## Work function and density of states near the Fermi level of films that contain scandium

Listed below are 6 films that contain scandium together with their work function and density of states near the Fermi level. All values were obtained from PBE calculations performed in GPAW with local orbitals. The crystal structures were relaxed beforehand with PBEsol.

| crystal | crystal structure | film | work function (eV) | DOS within 0.2 eV of the Fermi level (states/eV per atom) |
|---|---|---|---|---|
| Mg6Sc5In9(111) | – | 13 Å, Mg at the surface | 3.78 | 0.80 |
| ScInCu2(110) | Heusler | 4.5 Å | 3.93 | 0.70 |
| ScIn3(111) | – | 13 Å, In at the surface | 4.02 | 0.55 |
| Sc5Al6In9(111) | – | 13 Å, Al at the surface | 4.14 | 0.51 |
| Sc5Ga6In9(111) | – | 13 Å, Ga at the surface | 4.02 | 0.48 |
| ScBi(001) | rock salt | 15.0 Å | 4.12 | 0.18 |

Crystals with a higher density of states near the Fermi level tend to have a smaller work function, although the relation is not strict. One case that departs from this is Sc5Al6In9(111), whose density of states near the Fermi level of 0.51 states/eV per atom exceeds the 0.48 states/eV per atom of Sc5Ga6In9(111), while its work function of 4.14 eV is larger than the 4.02 eV of Sc5Ga6In9(111). Of the crystals listed, Sc5Al6In9(111) has the largest work function (4.14 eV) and Mg6Sc5In9(111) the smallest (3.78 eV).